# Density and mean nearest-neighbour distance of crystals of two elements

For 18 crystals of two elements the table gives density and mean nearest-neighbour distance. The numbers were calculated with MACE-MPA-0, run in MACE. Unlike the other columns, the mean atomic mass is fixed by the formula rather than calculated.

```
crystal             density (g/cm³)  mean atomic mass (u)  mean nearest-neighbour distance (Å)
AlF3 (ReO3 type)              2.886                    21                                 1.82
Ru2O3 (C2/c)                  7.809                    50                                 2.03
CuSe (P4_2/mmc)               5.587                    71                                 2.42
Co2Pd (C2/c)                  9.800                    75                                 2.54
NiRu (P3m1)                  10.527                    80                                 2.56
BaF2 (Pnma)                   5.161                    58                                 2.67
Pt3Ru5 (P-6m2)               15.546                   136                                 2.67
TaSi2 (I4/mmm)                9.011                    79                                 2.67
La2Ni3 (Cmce)                 7.776                    91                                 2.68
RuMo (Pmma)                  10.922                    99                                 2.70
Cr5Te8 (C2/m)                 6.340                    99                                 2.72
TiW2 (Fmmm)                  14.285                   139                                 2.73
Nb3Pb (Pm-3n)                10.423                   121                                 2.76
Ta5Nb (R-3m)                 14.703                   166                                 2.85
AgPd (P4/mmm)                10.657                   107                                 2.86
PdPb4 (Ccce)                 10.866                   187                                 2.92
LuAl3 (Cu3Au type)            5.752                    64                                 2.97
MgSc (C2/m)                   2.420                    35                                 3.15
```

On the whole, the crystals with a higher mean atomic mass are also the ones with a higher density. Take Cr5Te8 and Co2Pd: the mean atomic mass is higher for Cr5Te8 (99 u against 75 u), but the density is lower (6.340 g/cm³ against 9.800 g/cm³). Compared with Co2Pd, Cr5Te8 has heavier atoms but a lower density. Each atom in Cr5Te8 takes up 25.80 Å³, against 12.67 Å³ in Co2Pd. With density equal to mean atomic mass over volume per atom, the larger volume explains the result. Pt3Ru5 has the highest density in the table, 15.546 g/cm³, while MgSc has the lowest, 2.420 g/cm³.